Crystals that contain indium: minimum direct gap, density and mean nearest-neighbour distance

For 8 crystals that contain indium, the minimum direct gap, density and mean nearest-neighbour distance were calculated with revPBE+D3(BJ) in VASP 6.6.1 and collected in the table below.

```
crystal      structure  minimum direct gap (eV)  density (g/cm³)  mean nearest-neighbour distance (Å)
Al2Ga3InN6        P3m1                     0.83             5.44                                1.934
Al2Ga3InP6        P3m1                     1.38             3.77                                2.357
GaInP2           P-4m2                     1.12             4.56                                2.410
AlInSbP           Pmm2                     0.38             4.60                                2.505
AlInAsP           Pmm2                     1.26             4.34                                2.435
GaInN2           P-4m2                     0.32             6.55                                2.022
Al2Ga3InAs6       P3m1                     0.35             4.89                                2.457
InCuO2        P6_3/mmc                     0.69             6.27                                1.937
```

Of all entries, GaInN2 had the highest density, at 6.55 g/cm³, and Al2Ga3InP6 the lowest, at 3.77 g/cm³. Where the minimum direct gap was larger, the density was mostly lower. Not every pair followed it. Al2Ga3InN6 had a larger minimum direct gap than AlInSbP (0.83 eV against 0.38 eV), but a density of 5.44 g/cm³, which was higher than the 4.60 g/cm³ of AlInSbP. InCuO2 compared with Al2Ga3InAs6 is an exception too. Although the minimum direct gap of InCuO2 is larger (0.69 eV against 0.35 eV), its density is higher: 6.27 g/cm³ against 4.89 g/cm³. Along Al2Ga3InN6 5.44 g/cm³, Al2Ga3InP6 3.77 g/cm³, Al2Ga3InAs6 4.89 g/cm³, one element moved down its group while the others stayed the same, and the density did not move steadily either way. The mean density was 4.32 g/cm³ for the 4 crystals that contain phosphorus and 5.79 g/cm³ for the rest.